Using Quantum ESPRESSO at the PBEsol level, we calculated the lattice parameter a, Young's modulus and formation energy of 9 crystals of space group P4mm that contain nitrogen. The table summarizes the results.

```
crystal	a (Å)	Young's modulus (GPa)	formation energy (eV/atom)
CaNbNO2	3.8142	120.4	-2.3261
CaTaNO2	3.8549	153.7	-2.4321
SrTaNO2	3.9595	226.3	-2.4868
BaTaNO2	4.0439	236.6	-2.4561
YSc2InN4	3.2640	294.1	-1.4324
ScAl2InN4	3.0946	351.8	-1.0379
ZrHfTi2N4	3.1125	425.4	-1.9126
ZrTi2TaN4	3.0784	425.6	-1.7157
ZrTi2NbN4	3.0797	426.6	-1.7342
```

In most cases, the formation energy is lower where the lattice parameter a is larger. The trend does not hold for YSc2InN4 and ZrTi2NbN4. Although the lattice parameter a of YSc2InN4 is larger (3.2640 Å versus 3.0797 Å), its formation energy, −1.4324 eV/atom, is higher than that of ZrTi2NbN4, −1.7342 eV/atom. ScAl2InN4 and ZrTi2TaN4 have nearly the same lattice parameter a (3.0946 Å and 3.0784 Å) but clearly different formation energies (−1.0379 eV/atom and −1.7157 eV/atom). At the extremes of formation energy lie ScAl2InN4, with −1.0379 eV/atom, and SrTaNO2, with −2.4868 eV/atom. The formation energy shows no steady trend as one element descends its group: CaTaNO2 −2.4321 eV/atom, SrTaNO2 −2.4868 eV/atom, BaTaNO2 −2.4561 eV/atom. Some of the crystals considered here are hypothetical, and calculations of this type cannot show whether they can be prepared.